Minimum direct gap and effective hole mass of crystals that contain indium

We ran PBE in VASP on 10 crystals that contain indium. What came out is the minimum direct gap and effective hole mass you see in the table. Everything is calculated except the mean atomic mass. That one you read off the formula.

```
crystal     structure  mean atomic mass (u)  minimum direct gap (eV)  hole mass (mₑ)
Al3GaInAs5        R3m                  64.0                    0.333             0.1
Ga3In2AsP4       Imm2                  63.8                    0.642             0.1
Al4InSb5         Imm2                  83.2                    0.795             0.1
In3I2Br         P-6m2                 113.0                    1.098             0.3
Zr2InAgO6       I-42m                  50.1                    1.121             2.3
ScGaInN3         C2/c                  45.3                    1.555             0.9
Al2GaInN4       P-4m2                  36.8                    1.622             0.5
Al4InAs2P3        R3m                  46.6                    1.672             0.3
Y2AlInN4        I-4m2                  47.0                    1.747             0.8
CaZrIn2O6         R32                  45.7                    2.671             1.6
```

For the minimum direct gap, the two ends are CaZrIn2O6 at 2.671 eV and Al3GaInAs5 at 0.333 eV. The mean atomic mass and the minimum direct gap mostly pull in opposite directions. The crystals with the higher mean atomic mass tend to have the smaller minimum direct gap.

The trend isn't perfect. Compare Y2AlInN4 with ScGaInN3. Mean atomic mass: 47.0 u and 45.3 u. Minimum direct gap: 1.747 eV and 1.555 eV. So Y2AlInN4 has the higher mean atomic mass, but its minimum direct gap is larger. Put In3I2Br and Al3GaInAs5 side by side as well. Mean atomic mass: 113.0 u for In3I2Br, 64.0 u for Al3GaInAs5. So In3I2Br is the one with the higher mean atomic mass. Minimum direct gap: 1.098 eV for In3I2Br, 0.333 eV for Al3GaInAs5. Here the minimum direct gap of In3I2Br is the larger one. Mean minimum direct gap: 0.882 eV for the 3 crystals that contain arsenic, 1.516 eV for the others. Here's a pair worth a look. Mean atomic mass: 45.3 u for ScGaInN3, 45.7 u for CaZrIn2O6. Close. Minimum direct gap: 1.555 eV and 2.671 eV. Not close.

Calculations like these do not show if all these crystals can be made. Some of them exist only on paper.